The table lists the distance to the site's neighbours and change in volume per atom of 15 point defects in crystals that contain indium, calculated with PET-OMat-S in UPET.

```
crystal      crystal structure                                             defect  mean distance to neighbours (Å)  change in volume (%)
BaIn4Si3                P4/mmm                                           16.7% Ge                            2.996                 1.008
Mg2InAgS4                I-42m                                           12.5% Bi                            2.831                 5.789
InSb               zinc blende                         Sn-doped, cell of 32 atoms                            2.819                −0.045
In4Sb2AsP                  I-4                         Sn-doped, cell of 32 atoms                            2.817                 0.093
InP                   wurtzite                                           5.56% Sb                            2.785                 1.888
AlInSbAs                   R3m                         Sn-doped, cell of 28 atoms                            2.748                 0.511
In2SbP                    P3m1                         Ge-doped, cell of 36 atoms                            2.636                −1.309
Al5In2As4P3                R3m                          S-doped, cell of 42 atoms                            2.566                −0.171
InCuSe2                  I-42d                                             10% Ti                            2.471                −0.894
In2O3                     R-3c                         Ce-doped, cell of 30 atoms                            2.332                 2.160
GaIn3O6                     R3                                           8.33% Ce                            2.300                 1.855
Y2Sc5InN8                 Cmmm                                           16.7% Zr                            2.237                −0.952
AlIn3AsN3                   Pm  8.33% Sn, +2.4% biaxial strain in the (100) plane                            2.161                 0.371
InCuO2                    R-3m                                            12.5% S                            2.122                 4.497
Al5InN6                     Cm                          C-doped, cell of 36 atoms                            1.969                 1.051
```

C-doped Al5InN6 sits at the bottom of the distance to the site's neighbours range with 1.969 Å, and BaIn4Si3 with 16.7% Ge at the top with 2.996 Å. The table shows no clear relation between change in volume per atom and distance to the site's neighbours. The 3 crystals that contain nitrogen have a mean distance to the site's neighbours of 2.122 Å, the others one of 2.619 Å.